This memo collects calculated band gaps for 10 crystals of space group R-3c. The calculations were run with LAK in VASP. The structures used here come from an earlier relaxation with r2SCAN. The mean atomic mass column follows from the chemical formula and does not depend on the calculations.

```
crystal  mean atomic mass (u)  band gap (eV)
Al2O3                   20.39           7.54
Fe2O3                   31.94           0.69
PdF3                    40.85           0.00
YGaO3                   41.33           5.30
LaGaO3                  51.33           4.83
In2O3                   55.53           2.07
TiBiO3                  60.97           0.00
LiNbSe3                 67.35           0.00
Ag2Br3                  91.09           0.00
Ag2I3                  119.29           0.00
```

The mean band gap is 3.40 eV for the 6 crystals that contain oxygen, and 0.00 eV for all the others. In most cases, a larger band gap goes together with a lower mean atomic mass. Comparing In2O3 with PdF3 shows an exception. The band gap of In2O3 is larger (2.07 eV against 0.00 eV), while its mean atomic mass is higher (55.53 u against 40.85 u).